This entry collects the lattice parameter a, formation energy and density of 16 crystals of space group Aem2. The values are results of PET-OMAD-S calculations performed with UPET 0.3.1. The column of mean atomic mass is derived from the chemical formulae rather than from the calculations.

```
crystal       a (Å)  formation energy (eV/atom)  mean atomic mass (u)  density (g/cm³)
CdPbAs2        8.73                       0.107                 117.4            6.600
AlGaInBiSb4    8.99                       0.048                 113.4            5.629
CdGeAs2        8.37                      -0.028                  83.7            5.521
CdSiAs2        8.28                      -0.058                  72.6            5.033
CdSnAs2        8.62                      -0.065                  95.2            5.627
ZnAu2SnSe4     8.30                      -0.160                 111.7            7.237
Hg2GeSe4       7.98                      -0.189                 112.8            7.203
CdCu2SnSe4     8.21                      -0.281                  84.3            5.794
W2Si3Ge        9.14                      -0.325                  87.4           10.552
Ga2CuAgSe4     8.05                      -0.391                  78.3            5.648
InAgS2         8.20                      -0.393                  71.7            4.953
Ti2Si3Ge       9.10                      -0.434                  42.1            4.866
ZnCd2HgSe2S2   8.30                      -0.518                  89.1            5.924
Li2HgSiSe4     8.30                      -0.710                  69.8            4.852
ZnAl2Se4       7.80                      -0.780                  62.2            4.384
Al2GaInN4      6.48                      -0.858                  36.8            5.170
```

A tendency is apparent: the mean atomic mass is mostly higher in those crystals where the formation energy is higher. An exception is found in CdSiAs2 and ZnCd2HgSe2S2. The formation energy of CdSiAs2 is higher (-0.058 eV/atom against -0.518 eV/atom), but its mean atomic mass, at 72.6 u, is lower than that of ZnCd2HgSe2S2, at 89.1 u. An additional case of this kind is given by CdGeAs2 and Hg2GeSe4, for which the higher formation energy belongs to CdGeAs2 (-0.028 eV/atom, compared with -0.189 eV/atom for Hg2GeSe4), whereas the mean atomic mass of CdGeAs2 is lower (83.7 u, compared with 112.8 u). Taking separately the 4 crystals that contain arsenic, one obtains a mean formation energy of -0.011 eV/atom. The remaining crystals give -0.416 eV/atom. The formation energy follows no uniform trend in the series CdSiAs2 -0.058 eV/atom, CdGeAs2 -0.028 eV/atom, CdSnAs2 -0.065 eV/atom, CdPbAs2 0.107 eV/atom, in which a single element is replaced by the next one down its group. The values of formation energy lie between -0.858 eV/atom, found for Al2GaInN4, and 0.107 eV/atom, found for CdPbAs2.